## Calculated distance to the site's neighbours, density of states near the Fermi level and change in volume per atom: point defects in crystals that contain vanadium

Let me start with what is in the table: 8 point defects in crystals that contain vanadium and their distance to the site's neighbours, density of states near the Fermi level and change in volume per atom, each value from a VASP calculation with PBEsol.

```
crystal   crystal structure                                           defect  mean distance to neighbours (Å)  DOS within 0.4 eV of the Fermi level (states/eV per atom)  change in volume (%)
VO2                P4_2/mnm                       Sb-doped, cell of 24 atoms                            1.992                                                       0.47                 3.413
VMo3N4                P-3m1  6.25% F, −1% biaxial strain in the (0001) plane                            2.302                                                       0.46                 1.231
VPt3             Cu3Au type                                           25% Ti                            2.745                                                       0.97                 0.675
Hf2VN3                P-3m1                                           25% Zr                            2.253                                                       0.52                 0.573
Hf2TiVN4               Cmmm                                         12.5% Zr                            2.203                                                       0.45                 0.342
VWN2                   Pmm2                       Mo-doped, cell of 32 atoms                            2.146                                                       0.44                -0.154
TiVSi2                 Cmmm                       Mn-doped, cell of 32 atoms                            2.624                                                       0.72                -0.452
V3WO8                  Pmm2                                          6.25% N                            1.870                                                       0.42                -0.788
```

Nothing in the table has a density of states near the Fermi level above that of VPt3 with 25% Ti, 0.97 states/eV per atom, or below that of V3WO8 with 6.25% N, 0.42 states/eV per atom. On the whole, distance to the site's neighbours and density of states near the Fermi level go up together, in the sense that crystals whose distance to the site's neighbours is larger mostly have a higher density of states near the Fermi level.

Take Hf2TiVN4 with 12.5% Zr and Sb-doped VO2, though. The distance to the site's neighbours of Hf2TiVN4 with 12.5% Zr is larger, 2.203 Å to 1.992 Å, but its density of states near the Fermi level, at 0.45 states/eV per atom, is lower than the 0.47 states/eV per atom of Sb-doped VO2. The 4 crystals that contain nitrogen have a mean density of states near the Fermi level of 0.47 states/eV per atom, and the rest a mean of 0.65 states/eV per atom.